# Calculated density of states near the Fermi level, outward shift of the neighbours, maximum shift of a host atom and defect formation energy for point defects in crystals that contain hafnium

Using VASP with PBEsol, the density of states near the Fermi level, outward shift of the neighbours, maximum shift of a host atom and defect formation energy were calculated for 8 point defects in crystals that contain hafnium. The table shows the results.

| crystal | crystal structure | defect | DOS within 0.4 eV of the Fermi level (states/eV per atom) | mean outward shift of neighbours (Å) | max. shift of a host atom (Å) | defect formation energy (eV) |
|---|---|---|---|---|---|---|
| ZrHfC2 | P4/nmm | Zr-on-Hf antisite, cell of 32 atoms | 0.151 | 0.0 | 0.02 | 0.20 |
| ZrHf3CN3 | Pmm2 | Zr vacancy, cell of 31 atoms | 0.221 | 0.0 | 0.07 | 4.45 |
| ZrHfCN | R3m | C vacancy, cell of 27 atoms | 0.260 | 0.1 | 0.10 | 1.73 |
| ZrHfN2 | R-3m | N vacancy, cell of 27 atoms | 0.330 | 0.1 | 0.06 | 3.56 |
| Zr2HfN3 | I4/mmm | N vacancy (next to 1 Hf and 5 Zr), cell of 29 atoms | 0.331 | 0.1 | 0.08 | 3.51 |
| ZrHfTiN3 | P3m1 | Zr-on-Ti antisite, +1.5% biaxial strain in the (0001) plane, cell of 24 atoms | 0.333 | 0.1 | 0.06 | −0.07 |
| Hf3TiNbC5 | R3m | Hf vacancy (site 3 of 3), cell of 29 atoms | 0.342 | 0.1 | 0.12 | 9.44 |
| HfV2 | cubic Laves | Hf-on-V antisite, cell of 24 atoms | 1.756 | 0.2 | 0.16 | 0.60 |

In most cases, a crystal with a larger maximum shift of a host atom also has a larger outward shift of the neighbours. Against this tendency, the Zr vacancy in ZrHf3CN3 has a larger maximum shift of a host atom than the N vacancy in ZrHfN2 (0.07 Å against 0.06 Å) and still a smaller outward shift of the neighbours (0.0 Å against 0.1 Å). Of all the crystals listed, the Hf-on-V antisite in HfV2 has the largest maximum shift of a host atom (0.16 Å) and the Zr-on-Hf antisite in ZrHfC2 the smallest (0.02 Å). Defect energies in this section assume neutral defects and atoms exchanged with the pure elements.